This table reports calculated maximum gap near the Fermi level and maximum atomic spin moment for 6 nitrogen vacancies in crystals that contain oxygen. The calculations used PBEsol in Quantum ESPRESSO.

| crystal | crystal structure | defect | max. gap near the Fermi level (eV) | max. spin moment of an atom (μB) |
|---|---|---|---|---|
| SiGe3N4O2 | P1 | N vacancy (site 1 of 4), cell of 29 atoms | 1.554 | 0.08 |
| Al3NO3 | R-3m | N vacancy, cell of 55 atoms | 2.749 | 0.09 |
| Si2N2O | Cmc2_1 | N vacancy, cell of 29 atoms | 1.806 | 0.06 |
| Na2LiN3O6 | Imm2 | N vacancy (2-fold site), cell of 23 atoms | 0.691 | 0.32 |
| SiGeN2O | Cm | N vacancy (next to 1 Ge and 2 Si), cell of 29 atoms | 1.695 | 0.05 |
| AgCNO | R3m | N vacancy, cell of 31 atoms | 1.879 | 0.13 |

The N vacancy in Al3NO3 has the largest maximum gap near the Fermi level in the table (2.749 eV), and the N vacancy in Na2LiN3O6 the smallest maximum gap near the Fermi level (0.691 eV). No clear relation between maximum gap near the Fermi level and maximum atomic spin moment is apparent in this table.